### Crystals that contain oxygen: band gap, volume per atom and density

For 15 crystals that contain oxygen, band gap, volume per atom and density were computed. The method was rev-vdW-DF2, and the program was Quantum ESPRESSO. The table shows the results. No calculation is needed for the mean atomic mass. The formula gives it.

```
crystal,structure,band gap (eV),volume per atom (Å³),mean atomic mass (u),density (g/cm³)
TlAuO2,P4mm,0.00,15.492,108.34,11.61
GePb5O8,P-1,2.13,16.411,88.33,8.94
SiPb5O8,P-1,2.04,15.841,85.15,8.93
Pb2TeO,P-4m2,0.00,26.624,139.50,8.70
CuPbO2,P4mm,0.00,14.834,75.69,8.47
SnPb5O8,P-1,2.34,18.262,91.62,8.33
Bi2Sb2O3,R-3m,0.00,20.779,101.35,8.10
SnPbCO,P3m1,0.00,19.236,88.48,7.64
LiInO2,P4/mmm,0.00,10.384,38.44,6.15
CuSnO2,P4/nmm,0.00,14.697,53.56,6.05
ZnSn2O3,P4/nmm,0.00,17.165,58.47,5.66
Sn2O3,R-3,2.45,17.262,57.08,5.49
NaLaTi2O6,I-42m,2.09,11.597,35.36,5.06
Y2Ge2O5,P-3m1,0.65,14.754,44.79,5.04
SiO2,CdI2 type,6.00,9.547,20.03,3.48
```

Sorted by mean atomic mass, the crystals show a mostly rising volume per atom. A crystal with a higher mean atomic mass usually has a larger volume per atom. TlAuO2 does not follow this. Its mean atomic mass is higher than that of Sn2O3, 108.34 u against 57.08 u. Yet its volume per atom is smaller: 15.492 Å³ against 17.262 Å³.